**Computed change in volume per atom and distance to the site's neighbours of calcium-doped crystals that contain oxygen**

Calculations with PBEsol, performed in Quantum ESPRESSO 7.5, yield the change in volume per atom and distance to the site's neighbours of the 10 calcium-doped crystals that contain oxygen listed below.

```
crystal	crystal structure	defect	change in volume (%)	mean distance to neighbours (Å)
YAlO3	Imma	Ca-doped, cell of 40 atoms	0.042	2.3768
Na6S2ClO8F	Fm-3m	Ca-doped, cell of 36 atoms	2.199	2.3674
Sr2ZrHfO6	I4/m	Ca-doped, cell of 30 atoms	-0.898	2.6669
KCoO2	P4/nmm	Ca-doped, cell of 32 atoms	-2.543	2.3740
BaTiO3	R3m	Ca-doped, cell of 45 atoms	-1.180	2.7852
BaNaSrClO6	F-43m	Ca-doped, cell of 40 atoms	1.544	2.2380
LiNbO2	P6_3/mmc	Ca-doped, cell of 32 atoms	3.602	2.2159
SnO2	P4_2/mnm	Ca-doped, cell of 24 atoms	3.516	2.2354
Sr2TiNbO6	I4/m	Ca-doped, cell of 30 atoms	-0.886	2.7738
Sr2ZrTiO6	I4/m	Ca-doped, cell of 30 atoms	-0.937	2.8007
```

Of all crystals listed, Ca-doped Sr2ZrTiO6 has the largest distance to the site's neighbours (2.8007 Å) and Ca-doped LiNbO2 the smallest (2.2159 Å). A larger change in volume per atom goes, as a rule, with a smaller distance to the site's neighbours. An exception is Ca-doped Sr2TiNbO6 compared with Ca-doped KCoO2. Although Ca-doped Sr2TiNbO6 has the larger change in volume per atom, -0.886 % against -2.543 %, its distance to the site's neighbours of 2.7738 Å is larger than the 2.3740 Å of Ca-doped KCoO2.